Band gaps: crystals that contain cadmium

We calculated the band gaps of 13 crystals that contain cadmium with HSE06, using the unnamed code. The table collects the results. All structures were first relaxed with PBE. The calculations here then started from them. Unlike the other columns, the mean atomic mass is taken from the formula alone.

```
crystal	structure	band gap (eV)	mean atomic mass (u)
Cd2P2O7	C2/m	4.658	36.25
ZnCdSn2O6	R3	2.725	51.12
Mg2Zn3CdSe3S3	P31m	2.388	57.52
MgZn4CdO6	Cm	2.355	41.19
ZnCd4Te5	Imm2	1.509	115.30
ZnCdO2	P-4m2	1.420	52.45
ZnCd3Te2Se2	Fmm2	1.345	101.97
CdO	P6_3mc	1.023	64.20
CdO	rock salt	0.769	64.20
CdPbS2	I4/mcm	0.504	95.93
HgCdTe2	R3m	0.445	142.05
CdNi3Ge4Se8	Pm	0.000	75.67
CdTe	NiAs type	0.000	120.00
```

If we group by whether the crystals contain oxygen, the 6 that do average 2.158 eV in band gap, and the others 0.884 eV. Crystals with a larger band gap mostly have a lower mean atomic mass. Compare ZnCd4Te5 and CdO (rock salt). The band gap of ZnCd4Te5 is larger, 1.509 eV against 0.769 eV, but its mean atomic mass is higher: 115.30 u against 64.20 u.